For 8 zinc vacancies, the defect formation energy, outward shift of the neighbours and maximum shift of a host atom were calculated with PBEsol, using VASP 6.6.1. The results are given in the following table.

| crystal | crystal structure | defect | defect formation energy (eV) | mean outward shift of neighbours (Å) | max. shift of a host atom (Å) |
|---|---|---|---|---|---|
| ZnIn2O4 | spinel | Zn vacancy, cell of 27 atoms | 6.5 | 0.2 | 0.154 |
| MgZnO2 | R-3m | Zn vacancy, +2.4% biaxial strain in the (0001) plane, cell of 27 atoms | 4.8 | 0.2 | 0.163 |
| ZnIn2S4 | – | Zn vacancy, sheet, cell of 27 atoms | 4.0 | 0.1 | 0.165 |
| Zn3Cd3SeS5 | P3m1 | Zn vacancy (site 1 of 3), cell of 35 atoms | 3.8 | 0.0 | 0.149 |
| Zn3SeS2 | R3m | Zn vacancy (site 1 of 6), cell of 35 atoms | 3.8 | -0.1 | 0.212 |
| Mg2Zn3CdSe6 | P3m1 | Zn vacancy (site 1 of 3), cell of 35 atoms | 3.5 | -0.1 | 0.283 |
| Zn3CdTe4 | P3m1 | Zn vacancy (site 2 of 3), cell of 31 atoms | 2.2 | -0.2 | 0.221 |
| ScZn12 | I4/mmm | Zn vacancy (14-fold site), cell of 25 atoms | 1.0 | 0.0 | 0.081 |

A mean outward shift of the neighbours of -0.1 Å was found for the 3 crystals that contain cadmium, and one of 0.1 Å for the rest. On the whole, the outward shift of the neighbours increased with the defect formation energy, so that crystals with a higher defect formation energy mostly had a larger outward shift of the neighbours. A comparison of the Zn vacancy in Zn3SeS2 and the Zn vacancy in ScZn12 gave a contrary result: the Zn vacancy in Zn3SeS2 had a higher defect formation energy (3.8 eV, against 1.0 eV for the Zn vacancy in ScZn12), but its outward shift of the neighbours was smaller (-0.1 Å, against 0.0 Å). The defects were treated as neutral, and their energies referred to atoms exchanged with the pure elements.